Density of states near the Fermi level and Fermi velocity for crystals that contain silver

The table below lists the density of states near the Fermi level and Fermi velocity of 9 crystals that contain silver, calculated with PBE in SIESTA 5.4.2. Structural relaxation was carried out separately, with PBEsol, prior to these calculations.

| crystal | DOS within 0.2 eV of the Fermi level (states/eV per atom) | mean Fermi velocity (×10⁵ m/s) |
|---|---|---|
| LiTiAg2 (Heusler) | 1.00 | 2.94 |
| Zr2Ag (I4/mmm) | 0.65 | 4.11 |
| CoAg (R-3m) | 1.02 | 3.43 |
| AgMo (Pmma) | 0.82 | 3.88 |
| InAgAuPd (P3m1) | 0.29 | 8.90 |
| AgPd3 (I4/mmm) | 1.24 | 2.58 |
| Ag3Pd (P-6m2) | 0.35 | 8.84 |
| AlCoAg (P3m1) | 0.75 | 3.07 |
| AgO (P4_2/mmc) | 0.44 | 3.61 |

On the whole, the density of states near the Fermi level runs against the Fermi velocity: where the Fermi velocity is higher, the density of states near the Fermi level is usually lower. An exception is Zr2Ag: its Fermi velocity (4.11 ×10⁵ m/s) is higher than that of AgO (3.61 ×10⁵ m/s), yet its density of states near the Fermi level (0.65 states/eV per atom) is higher than that of AgO (0.44 states/eV per atom). Of the crystals listed, InAgAuPd has the highest Fermi velocity, at 8.90 ×10⁵ m/s, while AgPd3 has the lowest, at 2.58 ×10⁵ m/s.